## Density, volume per atom and minimum direct gap in crystals of three elements

Calculations with TPSS in VASP give the density, volume per atom and minimum direct gap of the 16 crystals of three elements shown in the table. Mean atomic mass is fixed by the formula and needs no calculation.

```
crystal                    density (g/cm³)  volume per atom (Å³)  minimum direct gap (eV)  mean atomic mass (u)
Al6SbP5 (P3m1)                         2.8                 22.05                      0.5                    37
BaGeF6 (R-3m)                          4.7                 14.18                      6.2                    40
TiGeO3 (P4mm)                          4.5                 12.49                      2.7                    34
Ca2NCl (R-3m)                          2.8                 19.24                      2.4                    32
KNbO3 (P4mm)                           4.4                 13.44                      2.3                    36
SrTiO3 (cubic perovskite)              5.0                 12.13                      2.3                    37
SnSiO4 (Pc)                            3.6                 16.21                      2.8                    35
Ca2GeO4 (I4/mmm)                       4.3                 12.01                      3.6                    31
Cs2HfCl6 (Fm-3m)                       3.4                 35.50                      4.4                    73
GeSnO4 (Cmmm)                          6.4                 11.04                      0.9                    43
TiSiO4 (Imm2)                          1.8                 21.51                      3.9                    23
BaSrH4 (P4/mmm)                        3.4                 18.83                      1.5                    38
Mg5ZnO6 (Cmmm)                         4.1                  9.54                      3.8                    24
Al5BiP4 (I-4)                          3.4                 22.53                      1.5                    47
Cs2PtCl6 (Fm-3m)                       3.7                 33.71                      2.3                    75
InAlN2 (R3m)                           5.4                 13.13                      0.7                    42
```

A higher density tends to go with a smaller volume per atom. InAlN2 departs from this: its density is higher than that of Mg5ZnO6 (5.4 g/cm³ against 4.1 g/cm³), yet its volume per atom is larger (13.13 Å³ against 9.54 Å³). InAlN2 is denser than Mg5ZnO6 despite its larger volume per atom, because its atoms are heavier on average, at 42 u against 24 u. A second deviation occurs between Cs2HfCl6 and TiSiO4, where the higher density belongs to Cs2HfCl6 (3.4 g/cm³ against 1.8 g/cm³) but the volume per atom of Cs2HfCl6, 35.50 Å³, is larger than that of TiSiO4, 21.51 Å³. Although the atoms of Cs2HfCl6 take up more room than those of TiSiO4, their mean mass of 73 u, against 23 u, is high enough to make Cs2HfCl6 the denser crystal.